Density and volume per atom of crystals that contain bromine, calculated values

The table below gives the density and volume per atom of 20 crystals that contain bromine, as calculated with PET-MAD-S 1.6 in UPET. The mean atomic mass is not a result of the calculations. It follows directly from the chemical formula.

| crystal | density (g/cm³) | volume per atom (Å³) | mean atomic mass (u) |
|---|---|---|---|
| Li3BrCl2 (Immm) | 2.6 | 18.01 | 28.60 |
| K2HBrO (P2_1/m) | 2.5 | 23.01 | 35.02 |
| Ca2BrF3 (R3m) | 3.4 | 17.77 | 36.18 |
| CsBrF6 (R-3) | 3.8 | 17.77 | 40.85 |
| NaBr (CsCl type) | 3.4 | 25.04 | 51.45 |
| Zn6As3BrCl2 (P31m) | 4.3 | 24.83 | 63.99 |
| KNa2SbBr6 (P4/m) | 3.2 | 36.00 | 68.63 |
| Ag2BrF (Pmmn) | 6.8 | 19.32 | 78.66 |
| CsNaGeBr6 (F-43m) | 3.7 | 35.69 | 78.66 |
| InAgPBr (I2_12_12_1) | 4.9 | 28.49 | 83.39 |
| K2PtBr4 (P4/mmm) | 4.2 | 33.64 | 84.70 |
| Rb2SnBr6 (Fm-3m) | 4.1 | 34.26 | 85.45 |
| Ag2SeBr6 (Fm-3m) | 5.0 | 28.57 | 86.02 |
| Cs2LiInBr6 (Fm-3m) | 4.4 | 32.45 | 86.70 |
| SrCdAsBr (Pmm2) | 4.7 | 31.29 | 88.71 |
| RbGeIBr2 (P4/mmm) | 4.1 | 35.80 | 88.96 |
| Cs2AgBiI2Br4 (I4/mmm) | 4.9 | 39.14 | 115.61 |
| AgAuBr2 (R3m) | 6.4 | 29.92 | 116.16 |
| CsSnI2Br (P4/mmm) | 4.3 | 45.08 | 117.06 |
| CsPbIBr2 (P4/mmm) | 4.6 | 44.78 | 125.36 |

- A similar mean atomic mass, 116.16 u for AgAuBr2 and 117.06 u for CsSnI2Br, is accompanied here by a distinct difference in volume per atom, 29.92 Å³ as compared with 45.08 Å³.
- As a rule, the mean atomic mass and the volume per atom rise together in this table, although individual crystals may depart from this.
- An exception is found in AgAuBr2 and KNa2SbBr6. The mean atomic mass of AgAuBr2 is higher (116.16 u against 68.63 u), but its volume per atom, at 29.92 Å³, is smaller than that of KNa2SbBr6, at 36.00 Å³.
- The same irregularity appears in the comparison of Ag2SeBr6 with CsNaGeBr6. Here the mean atomic mass of Ag2SeBr6 (86.02 u) is higher than that of CsNaGeBr6 (78.66 u), and yet the volume per atom of Ag2SeBr6 is smaller, 28.57 Å³ against 35.69 Å³.
- The mean volume per atom is 41.20 Å³ for the 4 crystals that contain iodine, as against 27.25 Å³ for the rest of the table.